Here are 9 crystals of space group R-3 that contain oxygen. Their formation energy, shear modulus, Poisson's ratio and elastic constant C44 were calculated with MACE-MPA-0 in MACE.

| crystal | formation energy (eV/atom) | shear modulus (GPa) | Poisson's ratio | C44 (GPa) |
|---|---|---|---|---|
| CaLi2Si2O6 | -2.574 | 13 | 0.342 | 1.3 |
| LaIrPb2O6 | -1.707 | 25 | 0.356 | 34.1 |
| Ba2LaRuO6 | -2.521 | 29 | 0.389 | 40.1 |
| Zn2SiSnO6 | -1.883 | 34 | 0.400 | 13.9 |
| Sr2LaRuO6 | -2.518 | 35 | 0.361 | 30.2 |
| RbSn2As3O12 | -1.607 | 36 | 0.199 | 45.4 |
| Ca2LaRuO6 | -2.523 | 49 | 0.316 | 45.0 |
| La4Hf3O12 | -3.690 | 73 | 0.287 | 74.6 |
| Li2TaNbO6 | -2.744 | 95 | 0.224 | 105.4 |

Where the elastic constant C44 is higher, the shear modulus is mostly higher as well. Compare LaIrPb2O6 and Zn2SiSnO6: the elastic constant C44 of LaIrPb2O6 is higher (34.1 GPa against 13.9 GPa), while its shear modulus is lower (25 GPa against 34 GPa). Li2TaNbO6 tops the table in shear modulus with 95 GPa, while CaLi2Si2O6 sits at the bottom with 13 GPa. Calculations like these don't show whether all of these crystals can be made, and some exist only on paper.